### Crystals that contain titanium: densities of states near the Fermi level

For 14 crystals that contain titanium I calculated the densities of states near the Fermi level with PBEsol, running the calculations in FLEUR MaX-R8.1. The table lists the results. I took the crystal structures as relaxed with PBE and did not relax them again. The mean atomic mass is not a result of the calculations. It follows directly from each formula.

| crystal | structure | mean atomic mass (u) | DOS within 0.2 eV of the Fermi level (states/eV per atom) |
|---|---|---|---|
| Zr2TiC3 | Immm | 44.39 | 0.156 |
| HfTi3Si4 | Pm | 54.30 | 0.300 |
| TiNb2C3 | Immm | 44.95 | 0.331 |
| TiGe2 | Fddd | 64.38 | 0.372 |
| Ti3CN2 | P-3m1 | 30.60 | 0.387 |
| ZrTiNbN3 | Imm2 | 45.67 | 0.402 |
| TiN | rock salt | 30.94 | 0.419 |
| TiPtSi2 | Pmn2_1 | 74.78 | 0.433 |
| TiTaSi4 | Amm2 | 56.86 | 0.458 |
| TiTaGe2 | Pmm2 | 93.52 | 0.472 |
| Ti3TaSi4 | Pm | 54.61 | 0.480 |
| TiAl2Ag | P-6m2 | 52.43 | 0.507 |
| TiAl4 | R-3m | 31.16 | 0.577 |
| TiMoC | P3m1 | 51.94 | 0.631 |

I find the highest density of states near the Fermi level for TiMoC (0.631 states/eV per atom) and the lowest density of states near the Fermi level for Zr2TiC3 (0.156 states/eV per atom). The density of states near the Fermi level and the mean atomic mass appear unrelated in this set of crystals.